**The minimum direct gap and ionisation energy of films that contain phosphorus**

For 8 films that contain phosphorus, we calculated the minimum direct gap and ionisation energy with TPSS, using VASP. The results are collected in the table below. We used structures that had previously been relaxed with PBE.

| crystal | crystal structure | film | minimum direct gap (eV) | ionisation energy (eV) |
|---|---|---|---|---|
| Al2Ga4Sb4AsP(010) | – | 9 Å, P at the surface | 0.8 | 4.70 |
| Mg2PCl(11-20) | P3m1 | 5.9 Å | 1.4 | 4.94 |
| In5As2P3(100) | I-4m2 | 6.4 Å | 1.1 | 5.01 |
| Al5GaAs4P2(010) | Cm | 18.0 Å | 1.5 | 5.35 |
| Li3PSe4(100) | I-42m | 14.9 Å | 1.6 | 5.41 |
| Al2AsP(11-20) | R3m | 11.9 Å | 1.6 | 5.55 |
| ZnSiP2(110) | I-42d | 17.2 Å | 1.2 | 5.57 |
| AlP(110) | zinc blende | 3.9 Å | 2.6 | 6.10 |

Looking at the ionisation energy, the largest value belongs to AlP(110) (6.10 eV) and the smallest to Al2Ga4Sb4AsP(010) (4.70 eV). On the whole, the minimum direct gap rises with the ionisation energy. Compare ZnSiP2(110) and Al5GaAs4P2(010). ZnSiP2(110) has the higher ionisation energy, 5.57 eV against 5.35 eV, yet the minimum direct gap of ZnSiP2(110), at 1.2 eV, is smaller than the 1.5 eV of Al5GaAs4P2(010).